All values in the table below are results of calculations with PBEsol in VASP 6.6.1. They give the defect formation energy and maximum shift of a host atom of 10 point defects in crystals that contain phosphorus.

```
crystal     crystal structure                                                                      defect  defect formation energy (eV)  max. shift of a host atom (Å)
Al3P2N                   C222                                            P interstitial, cell of 25 atoms                         2.243                          2.205
Ni2P                    P-62m                           P-on-Ni antisite (11-fold site), cell of 27 atoms                         4.145                          0.306
KNiPS4               P4_2/mnm                                                 P vacancy, cell of 27 atoms                         3.244                          1.671
Al2AsP                    R3m  Al-on-P antisite, +1% biaxial strain in the (0001) plane, cell of 64 atoms                         3.968                          0.198
AlGa2In2P5                R3m                                   P vacancy (site 4 of 5), cell of 29 atoms                         2.100                          0.512
AlBP2                     R3m                                                Al vacancy, cell of 27 atoms                         2.195                          0.450
MgCuPI                   Pmm2                                                 P vacancy, cell of 31 atoms                         0.279                          1.424
GaIn3P4                 P-43m                                         In-on-Ga antisite, cell of 32 atoms                         0.308                          0.146
AlGa2P2N                 Imm2                                            P interstitial, cell of 31 atoms                         0.657                          0.981
BaRu2P2                I4/mmm                                                Ru vacancy, cell of 24 atoms                         2.272                          0.105
```

With respect to the maximum shift of a host atom, the extremes are the P interstitial in Al3P2N at 2.205 Å and the Ru vacancy in BaRu2P2 at 0.105 Å. For the crystals in the table, the maximum shift of a host atom does not follow the defect formation energy in any evident way. Although the defect formation energy of the P interstitial in Al3P2N (2.243 eV) is close to that of the Ru vacancy in BaRu2P2 (2.272 eV), their maximum shift of a host atom differs markedly: 2.205 Å against 0.105 Å. The defect energies are for neutral defects, with atoms exchanged with the pure elements.